Films with (10-10) faces that contain molybdenum and their surface energy and mean nearest-neighbour distance

The table lists 12 films with (10-10) faces that contain molybdenum. For each one it gives the surface energy and mean nearest-neighbour distance. All values were calculated with MACE-MPA-0 in MACE.

<table>
<tr><th>crystal</th><th>crystal structure</th><th>film</th><th>surface energy (J/m²)</th><th>mean nearest-neighbour distance (Å)</th></tr>
<tr><td>TiMoN2(10-10)</td><td>P-3m1</td><td>4.9 Å</td><td>1.539</td><td>2.043</td></tr>
<tr><td>MoN(10-10)</td><td>P6_3/mmc</td><td>4.9 Å</td><td>1.630</td><td>2.076</td></tr>
<tr><td>MoP(10-10)</td><td>NiAs type</td><td>11.1 Å</td><td>1.638</td><td>2.403</td></tr>
<tr><td>WMoGe2(10-10)</td><td>P-3m1</td><td>8.2 Å</td><td>1.771</td><td>2.546</td></tr>
<tr><td>Al5Mo(10-10)</td><td>P6_322</td><td>8.5 Å</td><td>1.934</td><td>2.669</td></tr>
<tr><td>Mo3P2C(10-10)</td><td>R32</td><td>4.7 Å</td><td>1.943</td><td>2.203</td></tr>
<tr><td>Ti3Al2Mo(10-10)</td><td>P-3m1</td><td>15.4 Å</td><td>1.979</td><td>2.678</td></tr>
<tr><td>IrMo(10-10)</td><td>R-3m</td><td>6.3 Å</td><td>2.630</td><td>2.639</td></tr>
<tr><td>WMoC2(10-10)</td><td>P-3m1</td><td>5.1 Å</td><td>2.644</td><td>2.129</td></tr>
<tr><td>NbMo2(10-10)</td><td>P-3m1</td><td>7.7 Å</td><td>3.008</td><td>2.606</td></tr>
<tr><td>WMo2(10-10)</td><td>CdI2 type</td><td>15.3 Å</td><td>3.112</td><td>2.672</td></tr>
<tr><td>W2Mo(10-10)</td><td>P-3m1</td><td>11.5 Å</td><td>3.642</td><td>2.678</td></tr>
</table>

- W2Mo(10-10) has the highest surface energy in the table, with 3.642 J/m². TiMoN2(10-10) has the lowest surface energy, with 1.539 J/m².
- As a rule, a higher surface energy comes with a larger mean nearest-neighbour distance. There may be exceptions.
- Compare WMoC2(10-10) (surface energy 2.644 J/m², mean nearest-neighbour distance 2.129 Å) with Al5Mo(10-10) (surface energy 1.934 J/m², mean nearest-neighbour distance 2.669 Å). WMoC2(10-10) has the higher surface energy, yet the smaller mean nearest-neighbour distance.
- Compare NbMo2(10-10) with Ti3Al2Mo(10-10) as well. The surface energy is 3.008 J/m² for NbMo2(10-10) and 1.979 J/m² for Ti3Al2Mo(10-10). So NbMo2(10-10) has the higher surface energy. But the mean nearest-neighbour distance of NbMo2(10-10) (2.606 Å) is smaller than that of Ti3Al2Mo(10-10) (2.678 Å). This is a further exception.
- The mean surface energy is 2.792 J/m² for the 4 crystals that contain tungsten. It is 2.038 J/m² for the remaining crystals.